What follows are the calculated band gap, ionisation energy and electron affinity of 6 films that contain arsenic. The method was PBEsol, and the program was PySCF 2.15.1. The crystal structures were relaxed beforehand with r2SCAN.

```
crystal,crystal structure,film,band gap (eV),ionisation energy (eV),electron affinity (eV)
AlAs(001),Pa-3,3.5 Å,1.853,5.5,3.7
Al2BAsP2(100),I-4m2,3.6 Å,1.558,5.1,3.6
In5Sb3As2(11-20),R3m,9.0 Å,0.737,4.6,3.9
In3SbAsP(100),Imm2,8.9 Å,0.625,4.7,4.1
In2AgAsSe2(100),I-4m2,4.3 Å,0.284,4.6,4.4
AlIn2Sb2As(010),Imm2,19.8 Å,0.240,4.6,4.3
```

The ionisation energy and the band gap mostly move together. A higher ionisation energy usually comes with a larger band gap. The tendency does not hold for In3SbAsP(100) and In5Sb3As2(11-20). Of the two, In3SbAsP(100) has the higher ionisation energy, at 4.7 eV compared with 4.6 eV. But its band gap of 0.625 eV is smaller than the 0.737 eV of In5Sb3As2(11-20). The 3 crystals that contain antimony have a mean ionisation energy of 4.6 eV. The others average 5.1 eV.